# The effective electron mass and minimum direct gap of crystals of three elements, as calculated

The table below gives the effective electron mass and minimum direct gap of 12 crystals of three elements, as calculated with RPBE in Quantum ESPRESSO. Structural relaxation had been carried out beforehand with PBE.

```
crystal	electron mass (mₑ)	minimum direct gap (eV)
Al2SbAs (R3m)	0.093	0.44
Ga3InP4 (R3m)	0.095	0.99
WMoO6 (Amm2)	0.479	1.56
Al2AsP (R3m)	0.332	2.17
AlInO3 (R32)	0.264	2.72
SnSiO4 (F-43m)	0.475	2.89
ScInO3 (R32)	0.366	3.14
PbClF (P4/nmm)	0.478	3.64
Li2ZrO3 (C2/c)	0.795	4.00
Si5GeN8 (Pm)	0.482	4.19
Mg2Zr3O8 (P6_3mc)	2.017	4.21
Mg2Hf3O8 (P6_3mc)	1.569	4.76
```

Where the minimum direct gap is larger, the effective electron mass is mostly larger too. An exception is seen with ScInO3 and WMoO6: ScInO3 has the larger minimum direct gap (3.14 eV against 1.56 eV), yet its effective electron mass (0.366 mₑ) is smaller than that of WMoO6 (0.479 mₑ).